Below are the minimum optical phonon frequency, Grüneisen parameter and mean nearest-neighbour distance for 10 crystals that contain tungsten, calculated with PET-OMAD-S as implemented in UPET. The mean atomic mass given in the table is derived from the formula alone.

| crystal | min. optical phonon at Γ (cm⁻¹) | Grüneisen parameter at 300 K | mean nearest-neighbour distance (Å) | mean atomic mass (u) |
|---|---|---|---|---|
| TiTaW2 (Pmmm) | 114.3 | 1.8 | 2.7524 | 149.12 |
| NbW2 (I4/mmm) | 148.4 | 1.6 | 2.7446 | 153.53 |
| TaW2 (I4/mmm) | 153.8 | 1.6 | 2.7412 | 182.88 |
| WMo2 (I4/mmm) | 155.6 | 1.7 | 2.7174 | 125.25 |
| Ti2PtW (P4/mmm) | 120.3 | 2.0 | 2.7049 | 118.66 |
| NbWSi4 (P4/mmm) | 141.8 | 1.7 | 2.6233 | 64.85 |
| SrWS4 (I4_1/a) | 39.9 | 1.2 | 2.3349 | 66.62 |
| WN (WC type) | 465.4 | 2.0 | 2.1852 | 98.92 |
| TiWN2 (P-6m2) | 213.7 | 1.5 | 2.1416 | 64.93 |
| WB (I4_1/amd) | 118.4 | 2.2 | 2.0978 | 97.33 |

Sorting by mean nearest-neighbour distance tells little about the Grüneisen parameter here, as the two do not appear to be related. Of all the entries, WB shows the largest Grüneisen parameter (2.2) and SrWS4 the smallest (1.2).